Chlorine-doped crystals: computed change in volume per atom, distance to the site's neighbours and density of states near the Fermi level

For 10 chlorine-doped crystals, the change in volume per atom, distance to the site's neighbours and density of states near the Fermi level were computed with r2SCAN in VASP 6.6.1. The table shows them.

| crystal | crystal structure | defect | change in volume (%) | mean distance to neighbours (Å) | DOS within 0.4 eV of the Fermi level (states/eV per atom) |
|---|---|---|---|---|---|
| La3GaBr3 | Pm-3m | Cl-doped, cell of 28 atoms | -0.6 | 2.9999 | 0.327 |
| Zr2As3Se | P4mm | Cl-doped, cell of 24 atoms | 0.0 | 2.9016 | 0.247 |
| PdTe | NiAs type | Cl-doped, cell of 32 atoms | -0.6 | 2.9011 | 0.515 |
| Ag5Pb2O6 | P-31m | Cl-doped, cell of 26 atoms | 6.2 | 2.7637 | 0.082 |
| MgCr5Se8 | F-43m | Cl-doped, cell of 28 atoms | 0.5 | 2.5829 | 0.253 |
| Ta3Nb3B4C2 | P-3m1 | Cl-doped, cell of 36 atoms | 3.4 | 2.5813 | 0.264 |
| Zr2CN | R-3m | Cl-doped, cell of 32 atoms | 2.3 | 2.5416 | 0.258 |
| Zr4CN3 | P2/m | Cl-doped, cell of 32 atoms | 3.0 | 2.5169 | 0.232 |
| Ti3CrN4 | P4/mmm | Cl-doped, cell of 32 atoms | 4.3 | 2.3902 | 0.370 |
| RuO2 | P4_2/mnm | Cl-doped, cell of 24 atoms | 4.1 | 2.2167 | 0.589 |

Close in distance to the site's neighbours (2.5829 Å for Cl-doped MgCr5Se8, 2.5813 Å for Cl-doped Ta3Nb3B4C2), the two differ clearly in change in volume per atom: 0.5 % and 3.4 %. Crystals with a larger distance to the site's neighbours mostly have a smaller change in volume per atom, though not without exceptions. Cl-doped Ag5Pb2O6 and Cl-doped Zr4CN3 go against this. The distance to the site's neighbours of Cl-doped Ag5Pb2O6 is larger (2.7637 Å against 2.5169 Å), but its change in volume per atom is larger (6.2 % against 3.0 %).